Gap between filled and empty levels and defect formation energy in a set of point defects in crystals that contain carbon

For 6 point defects in crystals that contain carbon we calculated the gap between filled and empty levels and defect formation energy with PBE, using VASP 6.6.1, and the results are collected in the following table.

| crystal | crystal structure | defect | gap between filled and empty levels (eV) | defect formation energy (eV) |
|---|---|---|---|---|
| Si3Ge3SnC | R3m | Cu interstitial, cell of 33 atoms | 0.00 | 0.345 |
| SiSnC2 | P3m1 | C-on-Si antisite (site 1 of 3), cell of 36 atoms | 1.00 | 4.829 |
| SiC | Imm2 | Cu interstitial, cell of 31 atoms | 0.00 | 2.385 |
| HfSiC2 | R3m | Hf-on-Si antisite, +2.25% biaxial strain in the (0001) plane, cell of 28 atoms | 1.02 | −1.077 |
| Si4Ge3C | Pm | Si vacancy (site 1 of 8), cell of 31 atoms | 0.00 | 1.603 |
| NaLiC2 | C2 | C vacancy (site 3 of 3), cell of 23 atoms | 0.66 | 3.527 |

Knowing the defect formation energy of a crystal here tells us little about its gap between filled and empty levels. Throughout, the defects carry no charge, and the atoms added or removed are exchanged with the pure elements.